### Calculated lattice parameter a and minimum direct gap for crystals of space group P4/mmm that contain oxygen

Listed below are the lattice parameter a and minimum direct gap of 6 crystals of space group P4/mmm that contain oxygen. All values were calculated with revTPSS using VASP.

\begin{tabular}{lrr}
\hline
crystal & a (Å) & minimum direct gap (eV) \\
\hline
Sr2ZrTiO6 & 4.064 & 2.208 \\
Ca2ZrTiO6 & 4.024 & 2.088 \\
Ba2ZrTiO6 & 4.124 & 2.075 \\
ScTaPb2O6 & 4.057 & 2.026 \\
LaBi2ClO4 & 3.957 & 1.559 \\
Mg2ZrTiO6 & 3.991 & 1.041 \\
\hline
\end{tabular}

The lattice parameter a ranges from 3.957 Å for LaBi2ClO4 to 4.124 Å for Ba2ZrTiO6. Where the minimum direct gap is larger, the lattice parameter a is usually larger too. An exception is Sr2ZrTiO6: its minimum direct gap is larger than that of Ba2ZrTiO6 (2.208 eV against 2.075 eV), yet its lattice parameter a is smaller (4.064 Å against 4.124 Å). Along Mg2ZrTiO6 3.991 Å, Ca2ZrTiO6 4.024 Å, Sr2ZrTiO6 4.064 Å, Ba2ZrTiO6 4.124 Å, where only one element changes down a group, the lattice parameter a increases at every step.